# Crystals of space group P-4m2 that contain nitrogen: computed lattice parameter a and band gap

We calculated the lattice parameter a and band gap of 7 crystals of space group P-4m2 that contain nitrogen. The method was TPSS, and the program was VASP. The results are in the table. No calculation was needed for the mean atomic mass. The formula fixed it.

```
crystal   a (Å)  mean atomic mass (u)  band gap (eV)
HfMoN2F2  3.607                    57           0.23
In2SbN    3.935                    91           0.00
In2PN     3.891                    69           0.00
ScInN2    3.535                    47           1.15
In2AsN    3.949                    80           0.00
AlInSbN   3.640                    69           0.00
HfSnN2F2  3.649                    61           1.62
```

Mean atomic mass and lattice parameter a tended to rise together. A higher mean atomic mass usually came with a larger lattice parameter a. Compare In2SbN with In2AsN. The mean atomic mass of In2SbN was 91 u, that of In2AsN was 80 u. The lattice parameter a came to 3.935 Å and 3.949 Å. So the lattice parameter a of In2SbN was smaller, against the tendency. We followed one group downward: In2PN 3.891 Å, In2AsN 3.949 Å, In2SbN 3.935 Å. The lattice parameter a changed direction along the way. Of all the crystals, In2AsN reached the largest lattice parameter a: 3.949 Å. ScInN2 had the smallest lattice parameter a: 3.535 Å.